## Computed lattice parameter a and density of crystals of space group P3m1 that contain selenium

Calculations with PBE+D3(BJ) in VASP 6.6.1 supplied the lattice parameter a and density shown here for 15 crystals of space group P3m1 that contain selenium. Only the formula is needed for the mean atomic mass, so it is not a result of the calculations.

\begin{tabular}{lrrr}
\hline
crystal & a (Å) & density (g/cm³) & mean atomic mass (u) \\
\hline
Mg3Te2Se & 4.410 & 3.70 & 67.85 \\
V2SeS3 & 3.170 & 4.54 & 46.17 \\
TiNbSeS3 & 3.363 & 4.58 & 52.65 \\
Sn5SeS9 & 3.685 & 4.66 & 64.07 \\
ZrTi2Se3S3 & 3.513 & 4.69 & 57.78 \\
Al2Ga5InSe8 & 3.790 & 4.76 & 71.82 \\
Ti3Se4S2 & 3.437 & 4.90 & 58.18 \\
MgPbSeS & 4.071 & 5.25 & 85.63 \\
ZnCdTeSe & 4.308 & 5.61 & 96.09 \\
Ga2Tl2SeS3 & 3.802 & 6.02 & 90.42 \\
Ga2Tl2Se3S & 3.901 & 6.34 & 102.15 \\
TiPtSe2S2 & 3.554 & 6.42 & 77.50 \\
ScAuSe2 & 4.284 & 6.80 & 99.97 \\
Tl8TeSe4S3 & 4.175 & 7.31 & 135.92 \\
Hf2W2Se3S5 & 3.358 & 7.70 & 93.49 \\
\hline
\end{tabular}

Hf2W2Se3S5 has the highest density in the table, at 7.70 g/cm³, and Mg3Te2Se the lowest, at 3.70 g/cm³. Across the table, density mostly increases along with mean atomic mass, so a higher mean atomic mass tends to mean a higher density. Mg3Te2Se and ZrTi2Se3S3 run against this tendency: Mg3Te2Se has the higher mean atomic mass of the two (67.85 u against 57.78 u), yet its density is lower (3.70 g/cm³ against 4.69 g/cm³). Despite heavier atoms, Mg3Te2Se is less dense than ZrTi2Se3S3. Its volume per atom is 30.42 Å³, against 20.44 Å³. Since density is mean atomic mass divided by volume per atom, this accounts for the difference. Splitting the table, the 3 crystals that contain thallium average 6.56 g/cm³ in density, while the others average 5.30 g/cm³.